Crystals that contain zirconium compared by density and formation energy

For 8 crystals that contain zirconium, the table gives the density and formation energy that PBEsol calculations in SIESTA 5.4.2 yield.

```
crystal      structure  density (g/cm³)  formation energy (eV/atom)
Zr3GeO8           P2/m            5.462                      -3.005
ScZr3S4          Pm-3m            5.388                      -1.806
ZrCrN2             P-6            6.694                      -1.249
Zr4Co4BiSb3      P-43m            8.783                      -0.672
ZrNiSi2           P4mm            5.892                      -0.589
Zr6B5C            C2/m            6.023                      -0.551
ZrPt8           I4/mmm           19.731                      -0.522
ZrHfIn2         P2_1/m            9.255                      -0.127
```

Of all entries, ZrHfIn2 has the highest formation energy, at -0.127 eV/atom, and Zr3GeO8 the lowest formation energy, at -3.005 eV/atom. Crystals with a higher density mostly have a higher formation energy as well. Compare ZrCrN2 with ZrNiSi2: the density is 6.694 g/cm³ for ZrCrN2 and 5.892 g/cm³ for ZrNiSi2, while the formation energy is -1.249 eV/atom and -0.589 eV/atom. So the crystal with the higher density here has the lower formation energy.